We calculated the densities of states near the Fermi level of 11 crystals that contain iridium with PW91, running the calculations in FLEUR. The table gathers the results. The geometry of each crystal comes from an earlier relaxation with PBEsol, a separate method. One column needs no calculation at all: the mean atomic mass comes straight from the formula.

```
crystal             DOS within 0.2 eV of the Fermi level (states/eV per atom)  mean atomic mass (u)
AlCuIr2 (P3m1)                                                           0.80                 118.7
Pd2Ir2Si3Ge (Pm)                                                         0.24                  94.3
IrO2 (rutile)                                                            0.47                  74.7
PdIr (R-3m)                                                              1.21                 149.3
Al5Rh4Ir (P4/m)                                                          0.27                  73.9
TiCo3Ir3Mo (P-4m2)                                                       0.66                 112.2
ZrIr3Si3Ge (Pm)                                                          0.32                 103.1
Fe2CoPt2Ir3 (Pmm2)                                                       1.03                 142.2
Cs2IrCl6 (Fm-3m)                                                         0.74                  74.5
PtIr3Ge4 (Pm)                                                            0.33                 132.8
Al4CoCu2Ir (P4mm)                                                        0.29                  60.8
```

For density of states near the Fermi level, the table runs from 0.24 states/eV per atom for Pd2Ir2Si3Ge up to 1.21 states/eV per atom for PdIr. In this table, mean atomic mass and density of states near the Fermi level tend to move in the same direction, with a higher mean atomic mass in most cases pairing with a higher density of states near the Fermi level. The trend breaks for ZrIr3Si3Ge and Cs2IrCl6: ZrIr3Si3Ge has a higher mean atomic mass (103.1 u, against 74.5 u for Cs2IrCl6), but the density of states near the Fermi level of ZrIr3Si3Ge is lower, at 0.32 states/eV per atom against 0.74 states/eV per atom. We can also point to Pd2Ir2Si3Ge and Al4CoCu2Ir as an exception. The values of mean atomic mass are 94.3 u and 60.8 u, so Pd2Ir2Si3Ge has the higher mean atomic mass. Its density of states near the Fermi level, though, is lower than that of Al4CoCu2Ir, with 0.24 states/eV per atom against 0.29 states/eV per atom. Even with nearly equal mean atomic mass, at 73.9 u for Al5Rh4Ir and 74.5 u for Cs2IrCl6, the two crystals differ clearly in density of states near the Fermi level, which is 0.27 states/eV per atom and 0.74 states/eV per atom. Group the crystals by whether they contain germanium. The 3 that do have a mean density of states near the Fermi level of 0.30 states/eV per atom, the others one of 0.68 states/eV per atom. It is worth remembering that not all of these crystals may be possible to make. Calculations like these cannot tell us that, and some exist only on paper.